### Elastic constant C11 and Young's modulus for a set of crystals of space group R3

This file holds elastic constant C11 and Young's modulus for 20 crystals of space group R3. The values come from PET-OMat-S calculations run in UPET 0.3.1.

| crystal | C11 (GPa) | Young's modulus (GPa) |
|---|---|---|
| NaLiTaNbS6 | 78 | 39.9 |
| Fe8Si6GeSn | 321 | 264.9 |
| Hf2MnZnO6 | 273 | 120.3 |
| Co6NiPdSi8 | 338 | 243.4 |
| Ni3IrSi4 | 251 | 135.9 |
| Ni3RuSi4 | 282 | 193.7 |
| LiHf2FeO6 | 256 | 172.3 |
| NiIr3Si4 | 333 | 166.3 |
| NbVAg2O6 | 164 | 45.1 |
| FeCo3Si3Ge | 331 | 264.6 |
| Mg2ZrSnS6 | 109 | 68.9 |
| Al2Ga3InN6 | 316 | 253.9 |
| Mg2ZrVS6 | 113 | 72.4 |
| Al4NiAg3 | 120 | 33.5 |
| LaSc2FeO6 | 256 | 157.4 |
| Ir4Si3Ge | 334 | 203.5 |
| Si11C | 184 | 154.8 |
| MgTiBi2S6 | 92 | 59.8 |
| Hf3Si3N8 | 232 | 202.8 |
| Al2RuBiO6 | 308 | 195.8 |

Fe8Si6GeSn has the highest Young's modulus in the table, 264.9 GPa. Al4NiAg3 has the lowest Young's modulus, 33.5 GPa. In most cases, the elastic constant C11 is higher where the Young's modulus is higher. This is a tendency, not a rule. The trend does not hold for Hf3Si3N8 and Hf2MnZnO6. Young's modulus: 202.8 GPa for Hf3Si3N8, 120.3 GPa for Hf2MnZnO6. Elastic constant C11: 232 GPa for Hf3Si3N8, 273 GPa for Hf2MnZnO6. So Hf3Si3N8 has the higher Young's modulus, but its elastic constant C11 is lower. Fe8Si6GeSn and Co6NiPdSi8 also break the trend. Young's modulus: 264.9 GPa for Fe8Si6GeSn, 243.4 GPa for Co6NiPdSi8. Elastic constant C11: 321 GPa for Fe8Si6GeSn, 338 GPa for Co6NiPdSi8. So Fe8Si6GeSn has the higher Young's modulus but the lower elastic constant C11. Of the crystals listed, 4 contain sulfur. On average their Young's modulus is 60.2 GPa. The other crystals average 175.5 GPa.